For 11 crystals of space group P6/mmm, density of states near the Fermi level and mean nearest-neighbour distance were calculated with rSCAN using VASP. The results are listed below.

| crystal | DOS within 0.2 eV of the Fermi level (states/eV per atom) | mean nearest-neighbour distance (Å) |
|---|---|---|
| LaPt5 | 0.694 | 2.7755 |
| FeSb | 0.589 | 2.7100 |
| FeSn | 0.481 | 2.6699 |
| YGa2 | 0.361 | 2.6642 |
| YP2 | 0.364 | 2.6078 |
| LaCo5 | 1.312 | 2.5125 |
| YB2 | 0.284 | 2.1700 |
| YC2 | 0.422 | 2.0980 |
| ZrB2 | 0.100 | 2.0661 |
| NbB2 | 0.328 | 2.0062 |
| LiC6 | 0.151 | 1.5579 |

Mean nearest-neighbour distance is largest for LaPt5 (2.7755 Å) and smallest for LiC6 (1.5579 Å). In most pairs of crystals, the one with the higher density of states near the Fermi level also has the larger mean nearest-neighbour distance. LaCo5 and FeSn run against this tendency. LaCo5 has the higher density of states near the Fermi level, 1.312 states/eV per atom against 0.481 states/eV per atom, yet its mean nearest-neighbour distance is smaller: 2.5125 Å against 2.6699 Å.